## Results: degree of spin polarisation near the Fermi level, Fermi velocity, volume per atom and density of crystals that contain palladium

Calculated values of degree of spin polarisation near the Fermi level, Fermi velocity, volume per atom and density are given for 7 crystals that contain palladium. All calculations were carried out in SIESTA at the WC level.

```
crystal          degree of spin polarisation (%)  mean Fermi velocity (×10⁵ m/s)  volume per atom (Å³)  density (g/cm³)
NiPd (R-3m)                                   79                            2.90                  12.8             10.7
VPd3 (I4/mmm)                                 36                            3.03                  14.1             10.9
MnFePd2 (I-4m2)                               49                            3.05                  13.6              9.9
FeCoNiPd (P2/m)                               68                            3.23                  11.9              9.8
FeCoNiPd (Pmmm)                               61                            3.50                  11.9              9.8
FePd3 (Pmmm)                                  48                            3.93                  14.0             11.1
FePd (P4/mmm)                                 61                            4.90                  13.3             10.1
```

The degrees of spin polarisation near the Fermi level range from 36 % for VPd3 to 79 % for NiPd. When the crystals are compared in pairs, the one with the higher degree of spin polarisation near the Fermi level usually has the smaller volume per atom.

This does not hold for NiPd compared with FeCoNiPd (Pmmm). With a higher degree of spin polarisation near the Fermi level, 79 % versus 61 %, NiPd nonetheless has a larger volume per atom, 12.8 Å³ versus 11.9 Å³. Separating the 3 crystals that contain nickel from the others gives mean degrees of spin polarisation near the Fermi level of 69 % and 48 %, respectively.